## Computed substitution energy, distance to the site's neighbours and change in volume per atom for a set of point defects in crystals that contain indium

The following table gives the substitution energy, distance to the site's neighbours and change in volume per atom of 9 point defects in crystals that contain indium, as calculated in MACE with MACE-MPA-0+D3(BJ).

| crystal | crystal structure | defect | substitution energy (eV) | mean distance to neighbours (Å) | change in volume (%) |
|---|---|---|---|---|---|
| GaIn3O6 | R3 | Cd-doped, cell of 40 atoms | 2.80 | 2.277 | 2.62 |
| InCuO2 | R-3m | Sc-doped, cell of 28 atoms | −4.72 | 2.139 | −1.20 |
| InP | I-4m2 | Sn-doped, +2% biaxial strain in the (001) plane, cell of 32 atoms | 0.62 | 2.578 | −0.03 |
| AlInCu2O4 | C2/m | Zn-doped, cell of 32 atoms | 3.85 | 2.162 | 1.93 |
| Sc5InN6 | P2/m | S-doped, cell of 24 atoms | 0.88 | 2.412 | 4.13 |
| GaIn2Se3 | P1 | Sn-doped, cell of 36 atoms | 0.43 | 2.654 | 0.35 |
| GaInAs2 | R3m | Zn-doped, cell of 28 atoms | −0.12 | 2.439 | −1.69 |
| GaInSeS | P3m1 | Cl-doped, cell of 32 atoms | −0.34 | 2.692 | −0.19 |
| Ga3In2As4P | R3m | Sn-doped, cell of 30 atoms | 0.91 | 2.643 | 1.58 |

- In most cases, a larger change in volume per atom goes together with a higher substitution energy.
- Compare S-doped Sc5InN6 and Zn-doped AlInCu2O4: the change in volume per atom is larger for S-doped Sc5InN6 (4.13 % as opposed to 1.93 %), yet the substitution energy of S-doped Sc5InN6 is lower, at 0.88 eV against 3.85 eV.
- Of the crystals in the table, Zn-doped AlInCu2O4 has the highest substitution energy, at 3.85 eV, and Sc-doped InCuO2 has the lowest, at −4.72 eV.

All defects considered here are neutral. Their energies refer to atoms exchanged with the pure elements.